Here we report the change in volume per atom and density of states near the Fermi level for 9 point defects in crystals that contain silicon, all calculated with r2SCAN using VASP 6.6.1.

| crystal | crystal structure | defect | change in volume (%) | DOS within 0.4 eV of the Fermi level (states/eV per atom) |
|---|---|---|---|---|
| BaLaAuSi3 | Amm2 | As-doped, cell of 24 atoms | 0.431 | 0.420 |
| NiSi | P2_13 | 6.25% Ga | 0.386 | 0.309 |
| NbSi2 | P6_422 | Ta-doped, cell of 27 atoms | −0.083 | 0.298 |
| CoNi2PtSi4 | P2_1/m | 12.5% Zn | 0.642 | 0.296 |
| Ta3NbSi4C8 | P3m1 | 25% Sb | 11.186 | 0.248 |
| ZrSi2 | Cmcm | Y-doped, cell of 30 atoms | 1.645 | 0.196 |
| Si8Ge7C | Amm2 | 14.3% As | −0.263 | 0.134 |
| Si5C | P-6m2 | 10% B | −8.174 | 0.130 |
| Si5GeC4 | Cm | As-doped, cell of 30 atoms | 5.111 | 0.122 |

The change in volume per atom and the density of states near the Fermi level show no clear relation in this table. For the 4 crystals that contain carbon, the density of states near the Fermi level averages 0.159 states/eV per atom, compared with 0.304 states/eV per atom for the rest.